# Crystals that contain iron: Young's modulus and density

We calculated the Young's modulus and density for 13 crystals that contain iron, using EAM in LAMMPS, and collected the results in the table that follows.

```
crystal     structure  Young's modulus (GPa)  density (g/cm³)
FeAu3            C2/m                 118.51             17.3
Fe3Ni2Pt         Cmmm                 124.17             11.5
Fe2Ni5Pt         Pmm2                 170.20             11.0
Fe2CoNi4Pt       Pmm2                 162.56             11.0
FeCoPd4            Cm                 141.49             10.9
Fe4Co3Pt        Im-3m                 208.08             10.8
Fe4Ni3Pt       P4/mmm                 130.86             10.7
FePd        CsCl type                 118.14             10.2
FePd        NiAs type                 127.38             10.1
Fe4Co3Pd        Im-3m                 176.64              8.9
FeCoNi2         P-3m1                 169.99              8.7
Fe2NiCu2         Immm                 115.16              8.5
Fe4Ni3           C2/m                 213.01              8.4
```

If you try to line up the Young's moduli against the densities, no clear pattern comes out for these crystals. FeAu3 comes out with the highest density in the table, 17.3 g/cm³, while Fe4Ni3 has the lowest, 8.4 g/cm³. FeAu3 and FePd (CsCl type) have nearly the same Young's modulus, 118.51 GPa and 118.14 GPa, yet their densities are clearly apart, at 17.3 g/cm³ and 10.2 g/cm³.